This table covers 20 crystals of four elements. For each it gives density and band gap, as calculated with MS2 using VASP 6.6.1.

```
crystal      structure  density (g/cm³)  band gap (eV)
Ca2SnPI3        P4/mmm             4.28           0.00
Ca3Ag3BiP2         P-6             6.03           0.00
Ti2TaMoSi4        Pmm2             6.79           0.00
Pd2Pt2Si3Ge         Pm            10.49           0.00
ScGeSbTe4         Cccm             5.95           0.00
Y4BiAsO4          C2/m             6.16           0.00
Ca3Ag3AsP2         P-6             5.28           0.00
CdHgSeS           Pmm2             6.44           0.20
Ga3SbAsP            Cm             5.15           0.77
Al2Ga2AsP3        Amm2             3.59           1.67
Ba2HfGeO6       P4/mmm             7.78           1.83
K3NaW2O6           P-3             4.08           2.24
MgGaInO4           R3m             5.59           2.39
Ba2ZrPbO6         I4/m             7.30           2.42
Sr2HfTiO6       P4/mmm             6.41           2.78
Ba2LaTaO6         Pmm2             6.39           3.32
KAs4ClO6        P6/mmm             3.61           3.66
Sc2AlInO6           R3             4.91           4.16
Hf2SiGeO8        I-4m2             7.33           5.37
RbNaBeF4          P6_3             2.81           6.73
```

The band gap and the density show no clear relation here. The density ranges from 2.81 g/cm³ for RbNaBeF4 to 10.49 g/cm³ for Pd2Pt2Si3Ge. The mean density is 8.20 g/cm³ for the 3 crystals that contain silicon and 5.40 g/cm³ for the rest.